For 9 elemental crystals we have calculated the Young's modulus, mean nearest-neighbour distance, bulk modulus and density with WC, using Quantum ESPRESSO, and the results are collected in the following table.

| crystal | structure | Young's modulus (GPa) | mean nearest-neighbour distance (Å) | bulk modulus (GPa) | density (g/cm³) |
|---|---|---|---|---|---|
| C | Ia-3 | 1097 | 1.4566 | 402 | 3.6 |
| C | P6_3/mmc | 1132 | 1.5401 | 445 | 3.5 |
| Ni | fcc | 278 | 2.4530 | 228 | 9.3 |
| V | bcc | 94 | 2.5641 | 198 | 6.5 |
| W | bcc | 400 | 2.7391 | 322 | 19.3 |
| Pd | fcc | 152 | 2.7495 | 204 | 12.0 |
| Au | fcc | 68 | 2.8929 | 174 | 19.1 |
| Y | fcc | 62 | 3.5194 | 42 | 4.8 |
| La | fcc | 44 | 3.6462 | 28 | 6.7 |

If we arrange the crystals by Young's modulus and then by bulk modulus, we obtain the same sequence both times, with no exception. Of all the crystals in the table, C (P6_3/mmc) has the highest Young's modulus, 1132 GPa, and La the lowest, 44 GPa.